## Distance to the site's neighbours, maximum gap near the Fermi level and change in volume per atom across point defects in crystals that contain oxygen

This table holds distance to the site's neighbours, maximum gap near the Fermi level and change in volume per atom for 18 point defects in crystals that contain oxygen. The values come from PBE calculations in Quantum ESPRESSO.

```
crystal    crystal structure                                                             defect  mean distance to neighbours (Å)  max. gap near the Fermi level (eV)  change in volume (%)
ZrTi3O8                 C222                                         Nb-doped, cell of 36 atoms                            1.991                                2.35                   1.2
NaLiAl2O4                 Pc                                         Mg-doped, cell of 32 atoms                            2.073                                3.60                   1.6
KNbO3                    R3m                                                           4.76% Cl                            2.549                                1.63                   3.1
LuScTa2O8                 P2                                         Mo-doped, cell of 24 atoms                            2.001                                2.46                  -0.5
Sr2HfTiO6               I4/m                                          N-doped, cell of 40 atoms                            2.077                                1.59                   0.6
TiO2                    Pnma                                         Cl-doped, cell of 24 atoms                            2.421                                2.85                   0.1
HfO2                P4_2/nmc  Ti-doped, −3% biaxial strain in the (001) plane, cell of 24 atoms                            1.883                                3.36                  -0.6
KNbSO2                  P4mm                                         Ba-doped, cell of 30 atoms                            2.946                                1.81                  -0.2
ZrHfO4                 I-4m2                                         Bi-doped, cell of 30 atoms                            2.232                                2.55                   2.5
ZnGa2O4               spinel                                                            12.5% N                            2.003                                1.64                   0.8
ScAlO3                  Pnma                                                           8.33% As                            2.690                                1.07                  24.9
Hf3GeO8                P-43m                                                           8.33% Zr                            2.237                                4.12                   0.1
Si3GeO8                 Pmmm                                                           6.25% Cl                            2.172                                2.42                  10.4
MgZn3O4                Pm-3m                                         Li-doped, cell of 32 atoms                            2.179                                1.43                  -1.2
HfVO4                 Pmn2_1                                         Sb-doped, cell of 24 atoms                            2.032                                0.69                   2.5
Ba2ZrTiO6               P4mm                                          F-doped, cell of 40 atoms                            2.219                                2.45                   0.4
Ba2ZrHfO6              Fm-3m                                                              25% V                            2.026                                1.52                  -1.7
BaZrO3      cubic perovskite                                         Sc-doped, cell of 40 atoms                            2.134                                3.26                   0.0
```

The maximum gap near the Fermi level ranges from 0.69 eV for Sb-doped HfVO4 to 4.12 eV for Hf3GeO8 with 8.33% Zr. Change in volume per atom and maximum gap near the Fermi level show no clear relation in this table.